The table lists density, mean nearest-neighbour distance, formation energy and density of states near the Fermi level for 11 crystals that contain niobium, all calculated with revPBE in the unnamed code.

<table>
<tr><th>crystal</th><th>structure</th><th>density (g/cm³)</th><th>mean nearest-neighbour distance (Å)</th><th>formation energy (eV/atom)</th><th>DOS within 0.2 eV of the Fermi level (states/eV per atom)</th></tr>
<tr><td>NbAu7</td><td>Im-3m</td><td>16.628</td><td>2.8791</td><td>0.1827</td><td>1.49</td></tr>
<tr><td>NbCrMo</td><td>P3m1</td><td>8.672</td><td>2.6939</td><td>0.0624</td><td>0.62</td></tr>
<tr><td>NbRuMo</td><td>P3m1</td><td>9.995</td><td>2.7264</td><td>0.0398</td><td>1.29</td></tr>
<tr><td>NbAlMo</td><td>P3m1</td><td>7.152</td><td>2.7501</td><td>-0.1709</td><td>0.53</td></tr>
<tr><td>NbAl2Co</td><td>I-4m2</td><td>5.771</td><td>2.7265</td><td>-0.2233</td><td>0.80</td></tr>
<tr><td>NbAl2Ni</td><td>I-4m2</td><td>5.660</td><td>2.7031</td><td>-0.2747</td><td>0.88</td></tr>
<tr><td>Nb2CrSi6</td><td>C222</td><td>5.340</td><td>2.5286</td><td>-0.4135</td><td>0.42</td></tr>
<tr><td>NbAl2Ir</td><td>I-4m2</td><td>8.958</td><td>2.7537</td><td>-0.4756</td><td>0.65</td></tr>
<tr><td>Nb2VSi6</td><td>C222</td><td>5.231</td><td>2.5455</td><td>-0.4930</td><td>0.45</td></tr>
<tr><td>HfNb2Si6</td><td>C222</td><td>6.402</td><td>2.6157</td><td>-0.5178</td><td>0.24</td></tr>
<tr><td>NbAl2Pt</td><td>I-4m2</td><td>8.809</td><td>2.7279</td><td>-0.5339</td><td>0.79</td></tr>
</table>

Of all entries, NbAu7 shows the highest density (16.628 g/cm³) and Nb2VSi6 the lowest (5.231 g/cm³). The density broadly follows the mean nearest-neighbour distance: a larger mean nearest-neighbour distance usually comes with a higher density.

NbAlMo goes against this: its mean nearest-neighbour distance is larger than that of NbRuMo (2.7501 Å against 2.7264 Å), yet its density of 7.152 g/cm³ is lower than the 9.995 g/cm³ of NbRuMo. The 3 crystals that contain silicon have a mean density of 5.658 g/cm³, the others one of 8.956 g/cm³.